Table of density of states near the Fermi level, defect formation energy and maximum shift of a host atom for point defects in crystals that contain titanium

The table lists the density of states near the Fermi level, defect formation energy and maximum shift of a host atom of 12 point defects in crystals that contain titanium, calculated with r2SCAN in the unnamed plane-wave code.

```
crystal        crystal structure                                                                           defect  DOS within 0.4 eV of the Fermi level (states/eV per atom)  defect formation energy (eV)  max. shift of a host atom (Å)
ZrTi3Si8                    Amm2                                Zr-on-Ti antisite (site 1 of 2), cell of 36 atoms                                                        0.3                         -0.04                            0.1
ZrTiSi4                     F222                                                 C interstitial, cell of 37 atoms                                                        0.3                          1.69                            0.3
TiTaNbC3                      Cm  Ta-on-Ti antisite, +0.75% biaxial strain in the (10-10) plane, cell of 24 atoms                                                        0.3                          0.65                            0.0
TiIr2WO8                    Immm                                                     Ir vacancy, cell of 23 atoms                                                        0.3                          1.21                            0.3
Ti6AlSiC4                  P-6m2                                                     Al vacancy, cell of 47 atoms                                                        0.4                          3.07                            0.1
TiNb3N4                    P-6m2                                       Nb vacancy (site 1 of 2), cell of 31 atoms                                                        0.4                          4.05                            0.1
Ti4Al2WC3                    R3m                             Al vacancy (next to 6 Al and 6 Ti), cell of 39 atoms                                                        0.4                          3.19                            0.0
TiRuO4                   P-42_1m                              O vacancy (next to 2 Ru and 1 Ti), cell of 23 atoms                                                        0.4                          3.92                            0.3
Ti2NiPtSi2                Pmn2_1                                                     Pt vacancy, cell of 23 atoms                                                        0.5                          3.09                            0.2
Ti2Al2Cu2PtIr              P-4m2                                       Cu vacancy (site 1 of 2), cell of 31 atoms                                                        0.5                          0.18                            0.1
Ti3NbSi4                    Pmmm                             Si vacancy (next to 4 Si and 8 Ti), cell of 31 atoms                                                        0.6                          1.91                            0.3
Ti2SiGe                     C2/m     Ti-on-Ge antisite, +2.4% biaxial strain in the (001) plane, cell of 36 atoms                                                        0.6                         -0.65                            0.5
```

Sorting by maximum shift of a host atom gives no consistent order in defect formation energy. The Nb vacancy in TiNb3N4 shows the highest defect formation energy of the set, 4.05 eV, and the Ti-on-Ge antisite in Ti2SiGe the lowest, -0.65 eV.

The defects carry no charge. Atoms removed or added are exchanged with the pure elements.